Calculations with PBEsol in VASP provided the minimum optical phonon frequency and static permittivity of the 11 crystals that contain tin listed here.

| crystal | structure | min. optical phonon at Γ (cm⁻¹) | static relative permittivity |
|---|---|---|---|
| SiGeSn2O8 | I-4m2 | 104 | 14.1 |
| Hf2GeSnO8 | Immm | 49 | 18.8 |
| Mg2GeSnO6 | C2/m | 75 | 18.9 |
| CaSnB2O6 | R-3 | 164 | 9.1 |
| SrMoSnO6 | P312 | 57 | 20.8 |
| ZrSnO4 | I-4m2 | 138 | 11.4 |
| Si3SnO8 | Immm | 120 | 26.6 |
| SnSiO4 | I4_1/a | 157 | 17.0 |
| Ca6SnO8 | Fm-3m | 125 | 12.1 |
| Si2SnC3 | Cmc2_1 | 141 | 12.1 |
| Si5SnC6 | P31m | 186 | 11.3 |

As a tendency, the minimum optical phonon frequency is lower for the crystals with a higher static permittivity. Si3SnO8 and Hf2GeSnO8 run against this tendency. The static permittivity is 26.6 for Si3SnO8 and 18.8 for Hf2GeSnO8, but the minimum optical phonon frequency of Si3SnO8, 120 cm⁻¹, is higher than that of Hf2GeSnO8, 49 cm⁻¹. Crystals that contain germanium, 3 in this table, reach a mean minimum optical phonon frequency of 76 cm⁻¹. The remaining crystals have a mean of 136 cm⁻¹.